Crystals of space group I-4m2: effective electron mass, density and shear modulus

The table below lists effective electron mass, density and shear modulus for 8 crystals of space group I-4m2, calculated with PBEsol in ABINIT.

\begin{tabular}{lrrr}
\hline
crystal & electron mass (mₑ) & density (g/cm³) & shear modulus (GPa) \\
\hline
B3PN2 & 0.41 & 3.3 & 254 \\
HfGeO4 & 0.51 & 7.1 & 61 \\
AlGa2P2N & 0.15 & 4.0 & 56 \\
AlGa2SbP2 & 0.10 & 4.3 & 41 \\
Zn2CdSe2S & 0.10 & 5.2 & 24 \\
Zn2HgSe2S & 0.05 & 6.2 & 24 \\
MgZn2Se2S & 0.15 & 4.3 & 23 \\
Zn2HgTe3 & 0.04 & 6.6 & 20 \\
\hline
\end{tabular}

Effective electron mass tends to follow shear modulus: the entries with a higher shear modulus mostly show a larger effective electron mass. AlGa2SbP2 goes against this: its shear modulus is higher than that of MgZn2Se2S (41 GPa against 23 GPa), yet its effective electron mass is smaller (0.10 mₑ against 0.15 mₑ). Mean shear modulus: 117 GPa for the 3 crystals that contain phosphorus, 30 GPa for the remaining ones.